Results for silver-doped crystals: change in volume per atom, density of states near the Fermi level and distance to the site's neighbours

Listed below are the change in volume per atom, density of states near the Fermi level and distance to the site's neighbours of 12 silver-doped crystals. The numbers come from calculations with PBEsol as the method and VASP as the code.

| crystal | crystal structure | defect | change in volume (%) | DOS within 0.4 eV of the Fermi level (states/eV per atom) | mean distance to neighbours (Å) |
|---|---|---|---|---|---|
| In2Au2SnSb | Pmm2 | Ag-doped, cell of 24 atoms | -1.44 | 0.4 | 3.100 |
| CaMgNi4 | F-43m | Ag-doped, cell of 24 atoms | -0.32 | 0.9 | 2.890 |
| Ni2Ir3RuSi3 | P3m1 | Ag-doped, cell of 36 atoms | 0.90 | 0.7 | 2.666 |
| LiCdPt6 | P4/mmm | Ag-doped, cell of 32 atoms | -0.45 | 0.7 | 2.790 |
| Hf2InC | P6_3/mmc | Ag-doped, cell of 32 atoms | -0.42 | 0.4 | 3.184 |
| Co3NiSi8 | Pm-3m | Ag-doped, cell of 48 atoms | 1.81 | 0.3 | 2.493 |
| Ti2Cu | I4/mmm | Ag-doped, cell of 27 atoms | 1.42 | 0.8 | 2.780 |
| LiMg7 | P-6m2 | Ag-doped, cell of 32 atoms | -1.88 | 0.4 | 3.093 |
| TiFe | CsCl type | Ag-doped, cell of 32 atoms | 2.20 | 0.5 | 2.622 |
| PtRu | R-3m | Ag-doped, +1% biaxial strain in the (0001) plane, cell of 32 atoms | 0.27 | 1.3 | 2.788 |
| Pd | fcc | Ag-doped, cell of 27 atoms | 0.47 | 1.7 | 2.749 |
| TiAl3Cu | P3m1 | Ag-doped, cell of 30 atoms | 1.65 | 0.6 | 2.735 |

In the change in volume per atom column, the top value is found for Ag-doped TiFe and the bottom value for Ag-doped LiMg7, 2.20 % and -1.88 % respectively. In most pairs of crystals, the one with the larger distance to the site's neighbours has the smaller change in volume per atom.

Ag-doped Hf2InC and Ag-doped LiMg7 go against this tendency: Ag-doped Hf2InC has the larger distance to the site's neighbours (3.184 Å against 3.093 Å), yet its change in volume per atom is larger, -0.42 % against -1.88 %. Ag-doped LiCdPt6 and Ag-doped Ti2Cu sit almost level in distance to the site's neighbours (2.790 Å and 2.780 Å), while their change in volume per atom values, -0.45 % and 1.42 %, are well apart. For the 3 crystals that contain titanium, the change in volume per atom averages 1.76 %. The others average -0.12 %.